Here we look at 15 crystals that contain indium. For each one, the elastic constant C11, elastic constant C44, shear modulus and mean nearest-neighbour distance were computed with PET-OMAD-S, using UPET, and the results are collected in the table.

```
crystal        structure  C11 (GPa)  C44 (GPa)  shear modulus (GPa)  mean nearest-neighbour distance (Å)
Ga3InSb3As          P3m1       77.9      19.29                   23                                2.604
AlInBi2             P3m1       58.8      13.90                   16                                2.796
In2BSb2P            P3m1       85.3      23.38                   25                                2.422
InCuAg2             P3m1      129.7      38.67                   26                                2.726
InCdPS               R3m      100.2      20.79                   25                                2.524
AlInS3               R32      146.8      30.98                   36                                2.449
ZnIn2S4              I-4       47.0      26.44                   18                                2.376
AlIn6As7           I-4m2       97.4      34.72                   26                                2.602
LaIn3Si2          P6/mmm       62.0       6.30                    5                                2.941
Al5InP3N3           P3m1      157.9      38.92                   45                                2.078
Cs2AlInCl6         Fm-3m       51.2       5.60                   10                                2.681
YSc4In2N7            R3m      363.2      96.38                  114                                2.271
LiInSn      half-Heusler       53.9      22.61                   17                                2.892
Ga2In4Sb5P          P3m1       73.2      18.64                   22                                2.663
InSbS2              R-3m       78.8      30.87                   17                                2.829
```

For elastic constant C44, the table runs from 5.60 GPa for Cs2AlInCl6 up to 96.38 GPa for YSc4In2N7. In this table, elastic constant C44 and shear modulus tend to move in the same direction, with a higher elastic constant C44 in most cases pairing with a higher shear modulus. InSbS2 and InCdPS run against this tendency. InSbS2 has the higher elastic constant C44 of the two (30.87 GPa and 20.79 GPa), while its shear modulus is lower (17 GPa and 25 GPa).